Computed elastic constant C44 and net spin moment per atom for crystals that contain chromium

The table lists elastic constant C44 and net spin moment per atom for 21 crystals that contain chromium. All values were calculated with PBEsol in the unnamed code.

| crystal | structure | C44 (GPa) | net moment per atom (μB) |
|---|---|---|---|
| ZrCr2N3 | I4/mmm | 119 | 0.877 |
| ScCrFeCoO6 | R3 | 104 | 0.800 |
| Cr2CdTe4 | spinel | 24 | 0.853 |
| CrN | rock salt | 66 | 0.908 |
| Ba2MnCrO6 | P4/mmm | 132 | 0.498 |
| ZrCrCN | P4/mmm | 126 | 0.530 |
| TaCrN2 | I4mm | 2 | 0.423 |
| Cr2CdO4 | spinel | 74 | 0.857 |
| Na3CrF6 | P-31c | 18 | 0.300 |
| HfCrCN | P4/mmm | 132 | 0.536 |
| Cr4C3N | Pm-3m | 95 | 0.625 |
| CrPd4 | I4/m | 89 | 0.620 |
| Cr2CdS4 | spinel | 42 | 0.857 |
| Ti3CrN4 | P-6m2 | 174 | 0.155 |
| Na3CrI6 | P-31c | 6 | 0.300 |
| TaCrC2 | R-3m | 233 | 0.399 |
| CrFeCoGe | F-43m | 139 | 0.750 |
| CrCoRuSi | F-43m | 134 | 0.750 |
| Na3CrBr6 | P-31c | 7 | 0.300 |
| CrPt4 | I4/m | 145 | 0.228 |
| KCrS2 | R-3m | 37 | 0.750 |

The elastic constant C44 ranges from 2 GPa for TaCrN2 to 233 GPa for TaCrC2. The net spin moment per atom does not follow the elastic constant C44 in any clear way. The table can be split by whether the crystals contain sodium. The 3 that do have a mean elastic constant C44 of 10 GPa. The others have a mean of 104 GPa.